Calculated distance to the site's neighbours and change in volume per atom for hafnium-doped crystals

In this exercise we look at 8 hafnium-doped crystals. Their distance to the site's neighbours and change in volume per atom were calculated with PET-OMAD-S, using UPET, and are listed in the table.

| crystal | crystal structure | defect | mean distance to neighbours (Å) | change in volume (%) |
|---|---|---|---|---|
| NbWCN | P3m1 | Hf-doped, cell of 36 atoms | 2.23 | 0.83 |
| Y2Sc2AlN5 | R3m | Hf-doped, cell of 30 atoms | 2.23 | -1.66 |
| Zr3NbC4 | R-3m | Hf-doped, cell of 32 atoms | 2.30 | -0.23 |
| ZnCu | CsCl type | Hf-doped, cell of 32 atoms | 2.63 | 2.58 |
| Ti5Si3 | P6_3/mcm | Hf-doped, cell of 48 atoms | 2.65 | 0.90 |
| TiWSi4 | F222 | Hf-doped, cell of 36 atoms | 2.83 | 1.16 |
| TiTaAl6 | P4/mmm | Hf-doped, cell of 32 atoms | 2.85 | 1.14 |
| SrMg2 | P6_3/mmc | Hf-doped, cell of 36 atoms | 3.61 | -3.21 |

For these crystals, the distance to the site's neighbours does not follow the change in volume per atom in any clear way.